**Films that contain cadmium: calculated electron affinity, band gap and ionisation energy**

The table lists the electron affinity, band gap and ionisation energy of 17 films that contain cadmium, as calculated with LDA in CP2K. The structures used here had been relaxed beforehand with PBE.

| crystal | crystal structure | film | electron affinity (eV) | band gap (eV) | ionisation energy (eV) |
|---|---|---|---|---|---|
| CdSnTe3(11-20) | R3m | 6.5 Å | 4.999 | 0.241 | 5.24 |
| CdSiAs2(11-20) | R3m | 8.3 Å | 4.646 | 0.331 | 4.98 |
| CdSn2Te2Se(010) | P2_1/m | 6.6 Å | 4.666 | 0.451 | 5.12 |
| Cd2SnTe3(100) | I4/mmm | 4.4 Å | 4.306 | 0.963 | 5.27 |
| MgCd3O4(010) | Cm | 5.3 Å | 4.950 | 1.078 | 6.03 |
| Zn3CdO4(11-20) | P3m1 | 5.0 Å | 5.063 | 1.260 | 6.32 |
| Cd5Te3Se2(010) | Cm | 9.1 Å | 4.343 | 1.276 | 5.62 |
| Cd3TeSe2(11-20) | P3m1 | 6.7 Å | 4.322 | 1.356 | 5.68 |
| ZnCdSe2(11-20) | R3m | 8.4 Å | 4.403 | 1.434 | 5.84 |
| K2CdSiSe4(100) | I-4 | 3.8 Å | 3.755 | 1.444 | 5.20 |
| CdPbTeSe(11-20) | R3m | 8.7 Å | 3.761 | 1.542 | 5.30 |
| ZnCd3Se2S2(010) | Cm | 6.3 Å | 4.337 | 1.562 | 5.90 |
| ScInCdO4(11-20) | R3m | 3.5 Å | 4.647 | 1.730 | 6.38 |
| ZnCdHgS3(11-20) | P3m1 | 4.1 Å | 4.202 | 1.872 | 6.07 |
| ZnCdSeS(11-20) | P3m1 | 6.1 Å | 4.167 | 1.895 | 6.06 |
| Cd3TeSeS(010) | Cm | 4.4 Å | 3.907 | 2.004 | 5.91 |
| MgCdSe2(11-20) | P3m1 | 4.3 Å | 3.815 | 2.537 | 6.35 |

Crystals with a larger band gap tend to have a smaller electron affinity. An exception is found in ScInCdO4(11-20) and Cd2SnTe3(100): the band gap of ScInCdO4(11-20) is larger (1.730 eV against 0.963 eV), yet its electron affinity is larger (4.647 eV against 4.306 eV).